Below are 7 crystals of space group R-3 that contain oxygen. The band gaps in the table come from PW91 calculations run in GPAW 26.7.0. The crystal structures were relaxed with PBEsol beforehand, and these calculations use those geometries. The mean atomic mass follows from the formula alone and was not computed.

\begin{tabular}{lrr}
\hline
crystal & mean atomic mass (u) & band gap (eV) \\
\hline
TiHgB2O6 & 36.61 & 2.11 \\
Sc2O3 & 27.58 & 4.17 \\
GePbB2O6 & 39.74 & 3.71 \\
SnPbB2O6 & 44.35 & 3.31 \\
VMnB2O6 & 22.35 & 0.00 \\
SiPbB2O6 & 35.29 & 4.54 \\
Li2TaSbO6 & 41.26 & 3.12 \\
\hline
\end{tabular}

There is no clear trend between the mean atomic mass and the band gap here. The band gap ranges from 0.00 eV for VMnB2O6 up to 4.54 eV for SiPbB2O6. These results do not establish that all the crystals can be made, and some of them have only been described on paper.